Here we summarize PET-OMat-S calculations in UPET of the Poisson's ratio, formation energy, transverse speed of sound and bulk modulus for 12 crystals that contain cobalt.

```
crystal      structure  Poisson's ratio  formation energy (eV/atom)  transverse speed of sound (km/s)  bulk modulus (GPa)
Fe2CoNi           R-3m           0.3689                        0.02                              2.38                 166
TiCo4W           F-43m           0.2634                       -0.13                              3.35                 214
FeCo2Ni          P-6m2           0.2731                        0.03                              2.99                 150
NaCo4Sb12         Im-3           0.2457                       -0.19                              2.57                  80
Hf2CoPd3Si4      P-4m2           0.3324                       -0.69                              2.60                 166
Hf2CoCuGe2         R3m           0.2660                       -0.52                              2.69                 132
MnFe2Co            R3m           0.1539                        0.07                              3.48                 120
CoNi3Cu8Ag4       P3m1           0.3415                        0.17                              2.26                 134
Ti3CoSi4            Pm           0.2946                       -0.57                              3.91                 149
CoPtB2          P2_1/m           0.3882                       -0.10                              2.23                 250
MnFeCo9Pt         P3m1           0.2753                        0.02                              2.80                 148
TiCoNi3Si10        R3m           0.3271                       -0.36                              3.46                 138
```

Across the table, the transverse speed of sound does not follow the formation energy in any obvious way.